# Calculated effective electron mass and mean nearest-neighbour distance for crystals with the cubic perovskite structure

The following table covers 9 crystals with the cubic perovskite structure and gives their effective electron mass and mean nearest-neighbour distance as calculated with revTPSS in VASP. The mean atomic mass column reflects the formula of each crystal, not a computed value.

```
crystal  mean atomic mass (u)  electron mass (mₑ)  mean nearest-neighbour distance (Å)
CaTiO3                   27.2                0.55                               2.0996
SrTiO3                   36.7                0.56                               2.1276
CaHfO3                   53.3                0.49                               2.2122
SrZrO3                   45.4                0.50                               2.2529
HfPbO3                   86.7                0.26                               2.2343
CaSnO3                   41.4                0.21                               2.1963
PbZrO3                   69.3                0.26                               2.2562
SrSnO3                   50.9                0.18                               2.2176
SnPbO3                   74.8                0.24                               2.2214
```

In general, where the mean nearest-neighbour distance is larger, the mean atomic mass is higher too. SrZrO3 and CaHfO3 go the other way. SrZrO3 has the larger mean nearest-neighbour distance, 2.2529 Å against 2.2122 Å, and still its mean atomic mass is lower, 45.4 u against 53.3 u. The mean nearest-neighbour distance ranges from 2.0996 Å for CaTiO3 up to 2.2562 Å for PbZrO3. The mean nearest-neighbour distance hardly separates SrSnO3 (2.2176 Å) from SnPbO3 (2.2214 Å), while the mean atomic mass does: 50.9 u against 74.8 u.